# Table of mean nearest-neighbour distance, maximum zone-centre phonon frequency without LO shift and density for crystals with the rock-salt structure

The following mean nearest-neighbour distance, maximum zone-centre phonon frequency without LO shift and density of 10 crystals with the rock-salt structure were calculated with Quantum ESPRESSO at the WC level. The formula alone fixes the mean atomic mass, so this column is not a computed result.

```
crystal,mean nearest-neighbour distance (Å),mean atomic mass (u),"max. phonon at Γ, no LO shift (cm⁻¹)",density (g/cm³)
TaC,2.2246,96,554.0,14.553
NbC,2.2289,52,535.0,7.866
HfN,2.2533,96,505.3,13.970
WC,2.1787,98,413.0,15.724
NaBr,2.9756,51,135.3,3.243
KBr,3.2884,60,108.2,2.779
RbBr,3.4335,83,82.6,3.392
PbSb,3.1319,164,82.2,8.890
CsBr,3.6078,106,70.1,3.763
CsI,3.8328,130,60.1,3.831
```

The mean nearest-neighbour distance tends to run against the maximum zone-centre phonon frequency without LO shift: a higher maximum zone-centre phonon frequency without LO shift usually comes with a smaller mean nearest-neighbour distance. The tendency does not hold for NbC and WC. With a higher maximum zone-centre phonon frequency without LO shift (535.0 cm⁻¹ against 413.0 cm⁻¹), NbC still has a larger mean nearest-neighbour distance (2.2289 Å against 2.1787 Å).